Calculated maximum zone-centre phonon frequency without LO shift and formation energy of crystals of four elements

For 9 crystals of four elements, the table gives the maximum zone-centre phonon frequency without LO shift and formation energy. These are calculated values, obtained with PET-OMat-S in UPET 0.3.1.

| crystal | max. phonon at Γ, no LO shift (cm⁻¹) | formation energy (eV/atom) |
|---|---|---|
| TiNb2CN2 (P-3m1) | 618 | -1.0812 |
| Y3Sc3GaN7 (R3m) | 596 | -1.5553 |
| TiTaNb4N6 (P3m1) | 555 | -1.0585 |
| TiNb3CN3 (P4/mmm) | 553 | -0.9962 |
| MgSiAsP (I2_12_12_1) | 445 | -0.3621 |
| CoNiPdPt (P4mm) | 229 | -0.0353 |
| Cd3CoAgPd3 (P4mm) | 181 | -0.0304 |
| Cs2MnCoI6 (P-3m1) | 147 | -0.9043 |
| ZnSnPb6Te8 (P2/m) | 126 | -0.3537 |

There is a general tendency for a higher formation energy to go with a lower maximum zone-centre phonon frequency without LO shift. Do not expect it to hold for every pair. There are exceptions, CoNiPdPt among them. Its formation energy (-0.0353 eV/atom) is higher than that of Cs2MnCoI6 (-0.9043 eV/atom), while its maximum zone-centre phonon frequency without LO shift (229 cm⁻¹) is higher than that of Cs2MnCoI6 (147 cm⁻¹). Of all entries, Cd3CoAgPd3 has the highest formation energy (-0.0304 eV/atom) and Y3Sc3GaN7 has the lowest formation energy (-1.5553 eV/atom).